## Elastic constant C33 and mean nearest-neighbour distance for a set of crystals that contain tellurium

For 16 crystals that contain tellurium, I calculated the elastic constant C33 and mean nearest-neighbour distance with PET-OMAD-S in UPET 0.3.1. The results are in the table below.

```
crystal        structure  C33 (GPa)  mean nearest-neighbour distance (Å)
BeTe            wurtzite      136.5                               2.4291
Sn5Te4Se          I4/mmm      127.1                               3.0688
Zn4Te2SeS           P3m1      110.5                               2.4659
Zn2TeSe             R-3m       92.8                               2.6974
Cd6TeSe2S3          P31m       84.2                               2.5680
ZnPbTe2             R-3m       81.1                               2.9476
AuGe2SbTe5          P3m1       77.8                               2.9092
Cd4Hg4TeSe4S3        R3m       77.7                               2.5897
MgHg3Te2S2          P3m1       77.5                               2.6074
Ge3Te2S            P-3m1       75.6                               2.8282
ZnCd4Te5             R3m       72.3                               2.7565
Sn4TeS3             R-3m       66.2                               2.9108
MgTe                 R3m       58.7                               2.7861
HgTe              P3_121       52.4                               2.7412
GaCuBTe4             I-4       47.1                               2.3759
ZrSn3Te8            R-3m       36.6                               2.9116
```

There is no evident connection between the elastic constant C33 and the mean nearest-neighbour distance among these crystals. Of the crystals in the table, BeTe has the highest elastic constant C33, at 136.5 GPa, and ZrSn3Te8 has the lowest elastic constant C33, at 36.6 GPa.